### A table of formation energy, Poisson's ratio and volume per atom for crystals that contain sulfur

What the table holds is the formation energy, Poisson's ratio and volume per atom of 17 crystals that contain sulfur, and every value comes from a MACE-MPA-0 calculation run in MACE.

```
crystal      structure  formation energy (eV/atom)  Poisson's ratio  volume per atom (Å³)
Mg6Si2SO          C2/m                       -0.68           0.4081                 18.72
MgHg5Se3S3          Pm                       -0.35           0.3537                 28.39
LiYSO             P3m1                       -2.34           0.3476                 18.12
Mg6Te2SeS3        Pmm2                       -1.19           0.3373                 27.49
Hg4Te2SeS         Pmm2                       -0.17           0.3368                 33.02
Mg7Se6S           Imm2                       -1.28           0.3344                 26.57
Nb5Se3S             Cm                       -0.75           0.3236                 18.51
Lu2ZnS4         spinel                       -1.70           0.3106                 22.71
RbK3SeS4           R3m                       -0.67           0.3041                 32.99
In3Te2S          P-3m1                       -0.33           0.2842                 28.29
Pb4TeSeS2         P2/m                       -0.50           0.2836                 30.05
Yb4S3O           Pm-3m                       -2.26           0.2724                 20.40
LuSc3S4          Pm-3m                       -1.87           0.2677                 18.22
In2SeS          Pmn2_1                       -0.49           0.2656                 27.03
Zr2Sn2SeS7          Cm                       -0.90           0.2605                 24.65
ReMoSbS2            Pm                       -0.37           0.2468                 18.84
GeSeS       I2_12_12_1                       -0.29           0.2441                 26.92
```

Knowing the formation energy of one of these crystals wouldn't let us guess its Poisson's ratio with any confidence. Averaging the Poisson's ratio over the 4 crystals that contain magnesium gives 0.3584. Over the others it gives 0.2883.

Some of these crystals exist only on paper, and calculations of this kind cannot tell whether all of them can be made.